**Table of change in volume per atom and distance to the site's neighbours for antimony-doped crystals that contain bismuth**

The table holds calculated change in volume per atom and distance to the site's neighbours for 10 antimony-doped crystals that contain bismuth. The method was r2SCAN, and the program was VASP 6.6.1.

| crystal | crystal structure | defect | change in volume (%) | mean distance to neighbours (Å) |
|---|---|---|---|---|
| Ba2TaBiO6 | R-3 | Sb-doped, cell of 40 atoms | 0.1 | 2.335 |
| KBi2 | cubic Laves | Sb-doped, cell of 24 atoms | -0.6 | 3.324 |
| Ba4Bi3 | I-43d | Sb-doped, cell of 28 atoms | -0.4 | 3.658 |
| AgPtBi2 | P-3m1 | Sb-doped, cell of 36 atoms | -0.5 | 2.849 |
| CaMg2Bi2 | P-3m1 | Sb-doped, cell of 30 atoms | -0.5 | 3.060 |
| Cs2AgBiBr6 | Fm-3m | Sb-doped, cell of 40 atoms | -0.7 | 2.807 |
| CsBi2 | cubic Laves | Sb-doped, cell of 24 atoms | -0.6 | 3.423 |
| AuSnBi | P3m1 | Sb-doped, cell of 27 atoms | -0.2 | 2.738 |
| YScPt2Bi2 | P-4m2 | Sb-doped, cell of 24 atoms | -0.8 | 2.745 |
| YPtBi | half-Heusler | Sb-doped, cell of 24 atoms | -0.7 | 2.837 |

The change in volume per atom ranges from -0.8 % for Sb-doped YScPt2Bi2 to 0.1 % for Sb-doped Ba2TaBiO6. Compare the change in volume per atom with the distance to the site's neighbours. No clear pattern appears. Take the 3 crystals that contain platinum. Their change in volume per atom is -0.7 % on average. The remaining crystals average -0.4 %.